The table below lists the bulk modulus and longitudinal speed of sound of 10 crystals that contain silicon, as calculated with PET-MAD-S 1.6 in UPET. While the other values are calculated, the mean atomic mass is simply obtained from the chemical formula.

```
crystal     structure  bulk modulus (GPa)  longitudinal speed of sound (km/s)  mean atomic mass (u)
AlW6SiC4        P-6m2               257.1                                5.45                 100.5
Zr5SiN8          R-3m               208.2                                7.60                  42.6
MgZn3Si4N8         P1               193.5                                8.89                  27.8
V2W2Si5Ge3         Pm               177.9                                6.65                  69.0
CoSi2        fluorite               164.8                                6.96                  38.4
ZrHfSiN           R3m               163.5                                5.73                  78.0
HfSiC2         P6_3mc               160.8                                5.92                  57.6
Pt2SiGe          Pmma               154.8                                3.98                 122.7
Si2GeSn2          R3m                59.0                                4.64                  73.2
SiGe4SnPb2       Amm2                51.5                                3.67                 106.5
```

The highest bulk modulus in this set belongs to AlW6SiC4 (257.1 GPa), and the lowest bulk modulus belongs to SiGe4SnPb2 (51.5 GPa). Across the table, crystals with a higher longitudinal speed of sound mostly have a higher bulk modulus as well, although the link is not strict.

Not every pair fits the tendency. The longitudinal speed of sound of CoSi2 (6.96 km/s) is higher than that of AlW6SiC4 (5.45 km/s), but the bulk modulus of CoSi2, 164.8 GPa, is lower than the 257.1 GPa found for AlW6SiC4. The 4 crystals that contain germanium have a mean bulk modulus of 110.8 GPa, while the remaining crystals average 191.3 GPa.